### Crystals that contain chlorine and their calculated net spin moment per atom, degree of spin polarisation near the Fermi level and Fermi velocity

Listed here are 7 crystals that contain chlorine together with their net spin moment per atom, degree of spin polarisation near the Fermi level and Fermi velocity, which were computed with PBEsol using GPAW. The calculations start from structures that had already been relaxed with rev-vdW-DF2. The mean atomic mass is fixed by the formula of each crystal and is therefore not a calculated quantity.

```
crystal   structure  mean atomic mass (u)  net moment per atom (μB)  degree of spin polarisation (%)  mean Fermi velocity (×10⁵ m/s)
FeCl2         P-3m1                    42                      1.33                              100                            1.56
FeNiAsCl       Pmm2                    56                      0.68                               38                            1.63
FeCl2          R-3m                    42                      1.33                              100                            1.60
FePdAsCl       Pmm2                    68                      0.73                               39                            1.98
FeCl2      fluorite                    42                      1.33                              100                            0.48
FeCl2     CdI2 type                    42                      1.33                              100                            1.58
Fe2AsCl        P4mm                    56                      1.16                               27                            3.16
```

The degree of spin polarisation near the Fermi level and the Fermi velocity tend to move in opposite directions: where the degree of spin polarisation near the Fermi level is higher, the Fermi velocity is mostly lower. FePdAsCl and FeNiAsCl go against this: FePdAsCl has the higher degree of spin polarisation near the Fermi level of the two (39 % against 38 %), yet its Fermi velocity is higher (1.98 ×10⁵ m/s against 1.63 ×10⁵ m/s). Averaged over the 3 entries that contain arsenic, the Fermi velocity is 2.26 ×10⁵ m/s, compared with 1.31 ×10⁵ m/s for the rest. At one end of the range stands Fe2AsCl, whose Fermi velocity of 3.16 ×10⁵ m/s is the highest in the table, and at the other end FeCl2 (fluorite), with 0.48 ×10⁵ m/s.